## Computed volume per atom, effective hole mass and effective electron mass of crystals of space group Imm2

For 15 crystals of space group Imm2, we calculated the volume per atom, effective hole mass and effective electron mass with PBEsol in VASP 6.6.1, and the results are collected below. The mean atomic mass depends only on the formula, so it is not an outcome of the calculations. Calculations of this kind do not show whether all of these crystals can be made, and some of them exist only on paper.

| crystal | volume per atom (Å³) | mean atomic mass (u) | hole mass (mₑ) | electron mass (mₑ) |
|---|---|---|---|---|
| CsRbTl2BrCl5 | 34.7 | 88 | 0.56 | 0.253 |
| Sc2Al2GaSb5 | 31.2 | 82 | 0.34 | 0.860 |
| MgZn2Te3 | 29.7 | 90 | 0.25 | 0.111 |
| Mg5TeSe4 | 27.5 | 57 | 0.56 | 0.181 |
| MgZnCd2Se4 | 26.2 | 79 | 0.29 | 0.092 |
| Al2In3As5 | 25.9 | 77 | 0.08 | 0.035 |
| Al7GaAs6P2 | 22.3 | 48 | 0.24 | 0.209 |
| BeCd2SeS2 | 21.7 | 63 | 0.33 | 0.162 |
| AlBi3O6 | 14.3 | 75 | 0.86 | 0.751 |
| Ta2Sn2Pb4O13 | 14.3 | 78 | 1.24 | 0.332 |
| CsRbB2C14 | 14.2 | 23 | 0.10 | 0.099 |
| Be8S7O | 13.7 | 20 | 0.72 | 0.620 |
| TiFePbBiO6 | 13.1 | 62 | 1.99 | 1.444 |
| LaSc3O6 | 12.3 | 37 | 1.06 | 1.684 |
| MgZnW2N4 | 9.7 | 64 | 0.51 | 0.602 |

In this set, MgZnW2N4 has the smallest volume per atom, at 9.7 Å³, and CsRbTl2BrCl5 the largest volume per atom, at 34.7 Å³. There is a general tendency here: where the volume per atom is larger, the mean atomic mass is usually higher as well. Comparing Mg5TeSe4 and Ta2Sn2Pb4O13 shows an exception. The volume per atom is larger for Mg5TeSe4 (27.5 Å³) than for Ta2Sn2Pb4O13 (14.3 Å³). The mean atomic mass, however, is lower for Mg5TeSe4 (57 u) than for Ta2Sn2Pb4O13 (78 u). Taking only the 5 crystals that contain oxygen, the mean volume per atom is 13.5 Å³. For the others it is 24.3 Å³. Ta2Sn2Pb4O13 and CsRbB2C14 have almost the same volume per atom (14.3 Å³ and 14.2 Å³), but their mean atomic mass differs clearly: 78 u against 23 u.